### Minimum direct gap, surface energy, electron affinity and ionisation energy: values for films that contain copper

Listed here are 17 films that contain copper with their minimum direct gap, surface energy, electron affinity and ionisation energy. The values were calculated with r2SCAN, using GPAW.

| crystal | crystal structure | film | minimum direct gap (eV) | surface energy (J/m²) | electron affinity (eV) | ionisation energy (eV) |
|---|---|---|---|---|---|---|
| GaCuS2(110) | I-42d | 3.8 Å | 2.7 | 0.454 | 3.318 | 5.947 |
| AlCuS2(110) | I-42d | 7.4 Å | 2.3 | 0.642 | 3.547 | 5.624 |
| CuCl(110) | zinc blende | 7.5 Å | 2.0 | 0.075 | 3.445 | 5.417 |
| CuBr(110) | zinc blende | 10.1 Å | 1.4 | 0.089 | 3.879 | 5.230 |
| CuInS2(110) | I-42d | 9.7 Å | 0.9 | 0.521 | 4.324 | 5.213 |
| Cu2GeS3(010) | Cc | 11.2 Å | 0.7 | 0.484 | 4.449 | 5.178 |
| InCuSe2(110) | I-42d | 8.2 Å | 0.9 | 0.416 | 4.261 | 5.161 |
| InCuSeS(010) | Cc | 11.9 Å | 0.8 | 0.451 | 4.370 | 5.147 |
| TlCuSe2(110) | I-42d | 6.2 Å | 0.3 | 0.355 | 4.746 | 5.088 |
| Cu2SnS3(010) | Cc | 5.8 Å | 0.5 | 0.495 | 4.870 | 5.049 |
| ScCuTe2(11-20) | P3m1 | 6.4 Å | 0.9 | 0.530 | 4.314 | 5.034 |
| ZnCu2GeSe2S2(010) | Pmn2_1 | 13.2 Å | 0.9 | 0.213 | 4.103 | 5.013 |
| Cu2GeSe3(100) | Imm2 | 4.0 Å | 0.8 | 0.321 | 4.081 | 4.893 |
| Cu2O(111) | Pn-3m | 12.1 Å | 0.7 | 0.961 | 4.111 | 4.773 |
| CuSi2N3(110) | Cmc2_1 | 14.2 Å | 2.4 | 1.658 | 2.190 | 4.551 |
| CuBiSeO(100) | P4/nmm | 7.8 Å | 0.7 | 0.464 | 3.623 | 4.333 |
| NaCuSe(100) | P4/nmm | 6.0 Å | 0.7 | 0.448 | 2.916 | 3.578 |

No consistent connection between the surface energy and the ionisation energy can be seen among these crystals. The surface energies of GaCuS2(110) and NaCuSe(100), 0.454 J/m² and 0.448 J/m², are nearly equal, whereas their ionisation energies, 5.947 eV and 3.578 eV, are distinctly apart. No crystal in the table exceeds the surface energy of CuSi2N3(110), which is 1.658 J/m², and none falls below that of CuCl(110), which is 0.075 J/m².